Calculations with PET-OMat-S in UPET supply the volume per atom, elastic constant C12 and elastic constant C11 of 21 crystals of space group P4/mmm, and the table collects the results.

```
crystal     volume per atom (Å³)  C12 (GPa)  C11 (GPa)
TaCrC2                     10.28     188.85        445
AlInCo6N2                  10.87     113.88        324
Co2Ni5Pt                   11.47     142.86        269
CdCuO2                     11.87     118.79        178
Mn3Fe4Pt                   11.89     132.53        155
Al4Ni2CuAg                 13.32      57.11        221
Al4GaCu5                   13.44     109.44         93
CoNi2RuSi8                 13.65     139.54        201
Ba2InAsO6                  14.30      79.33        214
TaRu6W                     14.58     215.66        394
Ti2TaAlRu4                 14.74     152.43        360
Ba2ZrHfO6                  15.01     101.13        279
NbAl6W                     15.59     122.20        184
MgTiPt2                    15.85      98.06        160
Zn2NiHg                    15.94      56.43         96
Cd2Cu2N                    16.28     114.17        164
NiAg2Au4Pt                 16.75      60.33        216
Ta2PtW                     16.97     154.60        339
InPd2Sb                    18.93      87.16        130
LaVZn2                     19.94      52.02         58
AuHg2                      25.81      19.87         30
```

On the whole, the elastic constant C11 and the elastic constant C12 rise together: where the elastic constant C11 is higher, the elastic constant C12 is mostly higher too, with some exceptions. Compare Al4Ni2CuAg with Mn3Fe4Pt: Al4Ni2CuAg has the higher elastic constant C11, 221 GPa against 155 GPa, while its elastic constant C12 of 57.11 GPa is lower than the 132.53 GPa of Mn3Fe4Pt. Averaged over the 4 crystals that contain tantalum, the elastic constant C11 comes to 384 GPa. The remaining crystals give a mean of 175 GPa. The elastic constant C11 ranges from 30 GPa for AuHg2 up to 445 GPa for TaCrC2, so these two crystals mark the lowest and the highest elastic constant C11 in the table. A calculation of this sort does not establish that a crystal can be made, and some of the crystals considered here exist only on paper.